**The formation energy, band gap and volume per atom of crystals of space group I-42d that contain antimony, calculated**

The table gives formation energy, band gap and volume per atom for 6 crystals of space group I-42d that contain antimony, calculated with PBE in VASP.

| crystal | formation energy (eV/atom) | band gap (eV) | volume per atom (Å³) |
|---|---|---|---|
| ZnGeSb2 | -0.02 | 0.000 | 29.6 |
| Ga2BiSb | -0.07 | 0.000 | 31.7 |
| ZnSnSb2 | -0.06 | 0.000 | 32.7 |
| ZnSiSb2 | 0.03 | 0.310 | 28.4 |
| Al2BiSb | -0.05 | 0.335 | 31.7 |
| MgSiSb2 | -0.04 | 0.800 | 31.0 |

The smallest volume per atom is that of ZnSiSb2, 28.4 Å³. The largest is that of ZnSnSb2, 32.7 Å³. On the whole, the volume per atom is smaller where the formation energy is higher. ZnSnSb2 and Ga2BiSb are an exception. The formation energy of ZnSnSb2, -0.06 eV/atom, exceeds that of Ga2BiSb, -0.07 eV/atom, yet the volume per atom of ZnSnSb2 is larger: 32.7 Å³ against 31.7 Å³.